Crystals of space group I-4m2 that contain cobalt: lattice parameter a, elastic constant C11 and density

Using MACE 0.3.16 with MACE-MPA-0, we calculated the lattice parameter a, elastic constant C11 and density for 11 crystals of space group I-4m2 that contain cobalt. The table shows what came out.

\begin{tabular}{lrrr}
\hline
crystal & a (Å) & C11 (GPa) & density (g/cm³) \\
\hline
BaCoPdAs2 & 4.15 & 102.1 & 6.91 \\
BaCoPtAs2 & 4.15 & 112.7 & 8.36 \\
SrMnCoAs2 & 3.94 & 125.1 & 6.17 \\
BaFeCoAs2 & 3.93 & 143.1 & 6.75 \\
CdCo2O3 & 3.36 & 176.3 & 5.63 \\
Fe2CoNi & 3.52 & 186.2 & 8.29 \\
FeCoPd2 & 3.79 & 206.6 & 9.89 \\
TaAl2Co & 3.85 & 213.7 & 8.39 \\
FeCoNi2 & 3.55 & 254.3 & 8.59 \\
HfCoNiSi2 & 3.74 & 265.8 & 8.63 \\
FeCoPt2 & 3.78 & 278.2 & 15.16 \\
\hline
\end{tabular}

As a rule of thumb for this table, the elastic constant C11 is higher in crystals whose density is higher. BaCoPdAs2 and CdCo2O3 go against this. Although BaCoPdAs2 has the higher density of the two, 6.91 g/cm³ against 5.63 g/cm³, its elastic constant C11 is lower, 102.1 GPa against 176.3 GPa. We find a further case in BaCoPtAs2 and BaFeCoAs2. With 8.36 g/cm³, the density of BaCoPtAs2 is higher than the 6.75 g/cm³ of BaFeCoAs2, yet the elastic constant C11 of BaCoPtAs2, 112.7 GPa, is lower than that of BaFeCoAs2, 143.1 GPa. Of the crystals in the table, FeCoPt2 has the highest elastic constant C11, at 278.2 GPa, and BaCoPdAs2 has the lowest elastic constant C11, at 102.1 GPa.